Below are calculated values of density, formation energy, band gap and volume per atom for 10 crystals of space group P6_3mc. The calculations used LDA in VASP 6.6.1.

```json
[
  {"crystal": "K5AuBiP", "density (g/cm³)": 3.88, "formation energy (eV/atom)": -0.423, "band gap (eV)": 0.42, "volume per atom (Å³)": 33.821},
  {"crystal": "K5AuSbP", "density (g/cm³)": 3.42, "formation energy (eV/atom)": -0.454, "band gap (eV)": 0.63, "volume per atom (Å³)": 33.080},
  {"crystal": "ZnPbTe2", "density (g/cm³)": 6.72, "formation energy (eV/atom)": -0.167, "band gap (eV)": 0.21, "volume per atom (Å³)": 32.608},
  {"crystal": "K5AuAsP", "density (g/cm³)": 3.36, "formation energy (eV/atom)": -0.448, "band gap (eV)": 0.49, "volume per atom (Å³)": 30.771},
  {"crystal": "HfTeS", "density (g/cm³)": 7.66, "formation energy (eV/atom)": -1.098, "band gap (eV)": 0.00, "volume per atom (Å³)": 24.447},
  {"crystal": "WSe2", "density (g/cm³)": 9.51, "formation energy (eV/atom)": -0.592, "band gap (eV)": 0.94, "volume per atom (Å³)": 19.891},
  {"crystal": "NbSeO", "density (g/cm³)": 6.40, "formation energy (eV/atom)": -1.690, "band gap (eV)": 0.00, "volume per atom (Å³)": 16.253},
  {"crystal": "TaSiC2", "density (g/cm³)": 8.06, "formation energy (eV/atom)": 0.113, "band gap (eV)": 0.00, "volume per atom (Å³)": 12.001},
  {"crystal": "TiNbFe4", "density (g/cm³)": 8.59, "formation energy (eV/atom)": -0.373, "band gap (eV)": 0.00, "volume per atom (Å³)": 11.739},
  {"crystal": "WSiC2", "density (g/cm³)": 8.58, "formation energy (eV/atom)": 0.312, "band gap (eV)": 0.00, "volume per atom (Å³)": 11.411}
]
```

A larger volume per atom usually goes with a larger band gap here. This is a tendency, not a strict rule. Compare K5AuBiP with WSe2. The volume per atom of K5AuBiP is larger, at 33.821 Å³ versus 19.891 Å³. Its band gap, at 0.42 eV versus 0.94 eV, is smaller all the same. In the series K5AuAsP 0.49 eV, K5AuSbP 0.63 eV, K5AuBiP 0.42 eV, one element moves down its group of the periodic table. The band gap does not change in one direction throughout.